For 16 crystals that contain cobalt, density and mean nearest-neighbour distance were computed at the PET-OMAD-S level using UPET and are summarized in the table.

| crystal | density (g/cm³) | mean nearest-neighbour distance (Å) |
|---|---|---|
| LaCo2SiGe (I4mm) | 7.411 | 2.44 |
| MgCo6Si3Ge3 (P-6m2) | 7.194 | 2.36 |
| CoMo2 (fluorite) | 9.097 | 2.46 |
| CoBiO3 (P4mm) | 9.413 | 1.95 |
| Al2CoCu (Heusler) | 6.109 | 2.50 |
| CoNi3Si4 (R3) | 6.577 | 2.33 |
| CoNi2S4 (spinel) | 5.136 | 2.14 |
| NbCo3 (Cu3Au type) | 9.689 | 2.54 |
| Co9S8 (Fm-3m) | 5.846 | 2.11 |
| CoPtSiGe (Pm) | 10.755 | 2.33 |
| AlCoAg2 (P4/mmm) | 8.842 | 2.67 |
| TiAl2Co2 (I4mm) | 5.865 | 2.46 |
| TiCoNi2Ge4 (Pm) | 7.676 | 2.38 |
| Al7Co (P2/m) | 3.478 | 2.64 |
| LiCoO2 (P6_3mc) | 5.091 | 1.94 |
| CoNi3Si8 (Pmmm) | 4.958 | 2.30 |

Mean nearest-neighbour distance varies independently of density across the listed crystals, as far as the table shows. The mean nearest-neighbour distance ranges from 1.94 Å for LiCoO2 to 2.67 Å for AlCoAg2. The synthesisability of these crystals is outside the scope of such calculations. Some have not been prepared and are known only theoretically.